Calculated values of density of states near the Fermi level and work function for films with (110) faces

The table lists the density of states near the Fermi level and work function of 10 films with (110) faces, which we calculate with rSCAN in GPAW 26.7.0. The crystal structures come from an earlier relaxation with PBEsol.

```
crystal       crystal structure                    film  DOS within 0.2 eV of the Fermi level (states/eV per atom)  work function (eV)
WMoSi4(110)                Cmme                   3.9 Å                                                        0.6                 5.1
Al2CuIr(110)                  –  8 Å, Al at the surface                                                        0.4                 4.9
Si(110)                I4_1/amd                  21.9 Å                                                        0.4                 4.9
BeCo(110)             CsCl type                   3.6 Å                                                        0.7                 4.9
InP(110)              rock salt                   9.7 Å                                                        0.5                 4.8
WSiGe(110)                 I4mm                  11.5 Å                                                        0.6                 4.4
AgAu2(110)                    –  9 Å, Ag at the surface                                                        0.3                 4.3
BaGe5(110)                 Imma                   8.4 Å                                                        0.3                 4.1
Li3Au(110)                Fm-3m                  13.2 Å                                                        0.3                 3.2
Ba3Sr(110)                Fm-3m                  10.3 Å                                                        1.3                 2.6
```

In this table, work function and density of states near the Fermi level show no clear relation. The work function ranges from 2.6 eV for Ba3Sr(110) to 5.1 eV for WMoSi4(110).